Crystals of space group P6_3/mmc: density and density of states near the Fermi level

The following table holds calculated density and density of states near the Fermi level for 6 crystals of space group P6_3/mmc. We run all calculations with RPBE in SIESTA 5.4.2.

| crystal | density (g/cm³) | DOS within 0.2 eV of the Fermi level (states/eV per atom) |
|---|---|---|
| TaC | 12.01 | 0.43 |
| TaMoN2 | 11.85 | 0.28 |
| NbMoN2 | 8.43 | 0.30 |
| TiMoN2 | 7.06 | 0.61 |
| Ti2CS | 4.52 | 0.27 |
| Mg3Cd | 3.41 | 0.31 |

For density of states near the Fermi level, the values run between 0.27 states/eV per atom for Ti2CS and 0.61 states/eV per atom for TiMoN2. In this table, density and density of states near the Fermi level show no clear relation. Compare TaC and TaMoN2: almost equal in density (12.01 g/cm³, 11.85 g/cm³), they part clearly in density of states near the Fermi level (0.43 states/eV per atom, 0.28 states/eV per atom).